### Band gap and mean nearest-neighbour distance of crystals that contain tellurium

For 8 crystals that contain tellurium I calculated the band gap and mean nearest-neighbour distance with PBEsol in Quantum ESPRESSO 7.5. The results are in the table that follows.

\begin{tabular}{lrrr}
\hline
crystal & structure & band gap (eV) & mean nearest-neighbour distance (Å) \\
\hline
Sc2GeTe2Se2 & P1 & 0.000 & 2.7016 \\
GaInTe3 & P6\_3/mmc & 0.000 & 2.8047 \\
V2TeSe & P-6m2 & 0.000 & 2.6065 \\
SrPbTe2 & P4/mmm & 1.028 & 3.2611 \\
CdHgTeSe & P4/mmm & 0.000 & 2.9122 \\
La4Te2SO3 & C222 & 1.851 & 2.6151 \\
Al5Sb3Te3 & Pmm2 & 0.706 & 2.6249 \\
Pb2TeSe & P3m1 & 0.835 & 3.0015 \\
\hline
\end{tabular}

I split the table into the 4 crystals that contain selenium and the remainder. The mean band gap is 0.209 eV in the first group and 0.896 eV in the second. Knowing the band gap of a crystal in this set tells me little about its mean nearest-neighbour distance.